Table contents: effective hole mass, band gap, mean nearest-neighbour distance and formation energy of 11 crystals of space group C2 that contain tellurium, from PBEsol calculations performed with VASP.

\begin{tabular}{lrrrr}
\hline
crystal & hole mass (mₑ) & band gap (eV) & mean nearest-neighbour distance (Å) & formation energy (eV/atom) \\
\hline
Mg2CdHg3Te6 & 0.106 & 0.35 & 2.8011 & -0.4004 \\
Mg2Cd3HgTe6 & 0.202 & 0.86 & 2.7990 & -0.4824 \\
Sc4Te3Se3 & 0.367 & 0.66 & 2.7191 & -1.3055 \\
AlGa3Ag4Te8 & 0.117 & 0.42 & 2.6609 & -0.2422 \\
Zn2Ga3InTe8 & 0.188 & 0.99 & 2.6490 & -0.3219 \\
Mg2Ag4SiGeTe8 & 0.155 & 0.36 & 2.6446 & -0.2184 \\
Cd6TeSe3S2 & 0.169 & 0.54 & 2.5799 & -0.5394 \\
Sc2ZnTe2Se2 & 1.422 & 1.20 & 2.5488 & -0.9163 \\
MgZn3Te2Se2 & 0.274 & 1.38 & 2.5124 & -0.6330 \\
ZnGa2Te2Se2 & 0.194 & 0.80 & 2.4971 & -0.4554 \\
Zn6TeSe3S2 & 0.258 & 1.28 & 2.3807 & -0.6527 \\
\hline
\end{tabular}

- Crystals with a larger effective hole mass tend to have a lower formation energy.
- Compared with Mg2CdHg3Te6, Mg2Ag4SiGeTe8 has a larger effective hole mass (0.155 mₑ against 0.106 mₑ), while its formation energy is higher (-0.2184 eV/atom against -0.4004 eV/atom).
- The highest formation energy is found for Mg2Ag4SiGeTe8, the lowest formation energy for Sc4Te3Se3.